**Table of band gaps for crystals that contain chlorine**

For 10 crystals that contain chlorine we computed the band gaps at the PBE+D3(BJ) level in GPAW 26.7.0. The results are given in the following table. The crystal structures used here had been relaxed beforehand with PBEsol. We list the mean atomic mass for reference. It is taken from the formula rather than computed.

| crystal | structure | band gap (eV) | mean atomic mass (u) |
|---|---|---|---|
| Ca2BrCl3 | P-6m2 | 4.1 | 44 |
| LiAg2Cl6 | P321 | 0.0 | 48 |
| RbKCl2 | R-3m | 5.2 | 49 |
| RbSn2PCl6 | P4/mmm | 0.0 | 57 |
| Cs4MgAs2Cl12 | R-3m | 3.2 | 60 |
| Zn3Bi2S2Cl8 | C2/m | 2.6 | 64 |
| BaCl2 | Pnma | 5.0 | 69 |
| Cs2HgGeCl6 | Amm2 | 0.0 | 75 |
| Cd2AsCl | R3m | 0.0 | 84 |
| CsCl | CsCl type | 5.4 | 84 |

For this set of crystals, knowing the band gap tells us little about the mean atomic mass.

PBE+D3(BJ) typically underestimates band gaps relative to measured values.